**Work function and density of states near the Fermi level of films that contain molybdenum from calculation**

Below are 6 films that contain molybdenum. Their work function and density of states near the Fermi level come from rev-vdW-DF2 calculations carried out in VASP 6.6.1. The geometries come from an earlier relaxation with PBEsol.

\begin{tabular}{lrrrr}
\hline
crystal & crystal structure & film & work function (eV) & DOS within 0.2 eV of the Fermi level (states/eV per atom) \\
\hline
RaMo2(110) & – & 11 Å, Mo at the surface & 4.0 & 1.00 \\
TaWMo(001) & – & 14 Å, Mo at the surface & 4.7 & 0.63 \\
MoP(11-20) & WC type & 6.4 Å & 4.8 & 0.75 \\
Nb2Mo5B14(11-20) & – & 11 Å, Nb at the surface & 5.0 & 0.44 \\
W2Mo5B14(11-20) & – & 11 Å, W at the surface & 5.5 & 0.48 \\
Cr2Mo5B14(11-20) & – & 11 Å, Cr at the surface & 5.7 & 0.47 \\
\hline
\end{tabular}

The density of states near the Fermi level ranges from 0.44 states/eV per atom for Nb2Mo5B14(11-20) to 1.00 states/eV per atom for RaMo2(110). Comparing any two crystals, the one with the higher density of states near the Fermi level usually has the smaller work function.

MoP(11-20) and TaWMo(001) go against this tendency: MoP(11-20) has the higher density of states near the Fermi level (0.75 states/eV per atom against 0.63 states/eV per atom), yet its work function, 4.8 eV, is larger than that of TaWMo(001), 4.7 eV. A mean density of states near the Fermi level of 0.46 states/eV per atom holds for the 3 crystals that contain boron, against 0.79 states/eV per atom for the rest.